Crystals of space group Pm and their formation energy and volume per atom

We calculated the formation energy and volume per atom of 9 crystals of space group Pm with PBE+D3(BJ), using VASP, and collected the results in the table. The formula alone determines the mean atomic mass, so that column is not a result of the calculations.

```json
[
  {"crystal": "Bi2Sb2Te5Se", "formation energy (eV/atom)": -0.1976, "volume per atom (Å³)": 31.760, "mean atomic mass (u)": 137.8},
  {"crystal": "HfSnTe3S", "formation energy (eV/atom)": -0.6082, "volume per atom (Å³)": 29.189, "mean atomic mass (u)": 118.7},
  {"crystal": "Bi4Se5S", "formation energy (eV/atom)": -0.4051, "volume per atom (Å³)": 27.803, "mean atomic mass (u)": 126.3},
  {"crystal": "Bi5Sb3Se12", "formation energy (eV/atom)": -0.3368, "volume per atom (Å³)": 27.049, "mean atomic mass (u)": 117.9},
  {"crystal": "Bi2Sb2Se3S3", "formation energy (eV/atom)": -0.3628, "volume per atom (Å³)": 25.859, "mean atomic mass (u)": 99.5},
  {"crystal": "TaInAs2Cl2", "formation energy (eV/atom)": -0.3877, "volume per atom (Å³)": 25.622, "mean atomic mass (u)": 86.1},
  {"crystal": "NbMoTe2Se2", "formation energy (eV/atom)": -0.5101, "volume per atom (Å³)": 22.865, "mean atomic mass (u)": 100.3},
  {"crystal": "Re4Te2Se5S", "formation energy (eV/atom)": -0.1463, "volume per atom (Å³)": 20.583, "mean atomic mass (u)": 118.9},
  {"crystal": "W2Sn2SeS7", "formation energy (eV/atom)": -0.3893, "volume per atom (Å³)": 20.371, "mean atomic mass (u)": 75.7}
]
```

Among these crystals, W2Sn2SeS7 has the smallest volume per atom (20.371 Å³) and Bi2Sb2Te5Se the largest (31.760 Å³). Crystals with a higher mean atomic mass mostly have a larger volume per atom as well. An exception is Re4Te2Se5S: its mean atomic mass is higher than that of Bi2Sb2Se3S3 (118.9 u against 99.5 u), yet its volume per atom is smaller (20.583 Å³ against 25.859 Å³).